Computed band gap and net spin moment per atom for single layers

Calculations with PBE in CP2K gave the band gap and net spin moment per atom of 8 single layers, which are collected in the table below. Prior to these calculations, rev-vdW-DF2 had been used to relax the crystal structures.

```
crystal     band gap (eV)  net moment per atom (μB)
Ni2BrCl3             1.10                      0.67
Na2ReI6              1.09                      0.33
CrGaS2Br2            0.53                      0.50
TiMnI6               0.41                      0.62
NbCrTe4              0.00                      0.40
Mn2P2Te3S3           0.00                      0.91
NbCrSe4              0.00                      0.42
TaCrSe4              0.00                      0.46
```

The net spin moment per atom ranged from 0.33 μB for Na2ReI6 to 0.91 μB for Mn2P2Te3S3. No clear relation between the net spin moment per atom and the band gap was apparent in this table. Splitting the table gave a mean net spin moment per atom of 0.45 μB for the 4 crystals that contain chromium and of 0.63 μB for the others.